### Data for crystals that contain yttrium: mean nearest-neighbour distance and density of states near the Fermi level

The table below lists the mean nearest-neighbour distance and density of states near the Fermi level of 9 crystals that contain yttrium, as I calculated them with r2SCAN in the unnamed plane-wave code. The mean atomic mass in the table is not a calculated result. It follows from the formula.

```
crystal,mean nearest-neighbour distance (Å),DOS within 0.2 eV of the Fermi level (states/eV per atom),mean atomic mass (u)
YB2 (I4/mmm),1.8860,0.55,36.84
LaY2TiO6 (P3m1),2.2304,0.23,46.06
Y2Sc6CN (Fm-3m),2.5121,1.77,47.36
YRu2Ge2 (I4/mmm),2.5839,0.47,87.26
LiYTa (P6_3/mmc),2.6842,1.12,92.27
YGaAu (P6_3/mmc),2.7772,0.41,118.53
LiY3Mg3Ag2 (Amm2),2.9196,0.86,62.48
LaY4As5 (R-3m),2.9393,0.08,86.91
YScPb (I4/mmm),3.1302,1.18,113.69
```

There is no clear tendency linking the mean atomic mass with the density of states near the Fermi level among these crystals. The density of states near the Fermi level ranges from 0.08 states/eV per atom for LaY4As5 to 1.77 states/eV per atom for Y2Sc6CN.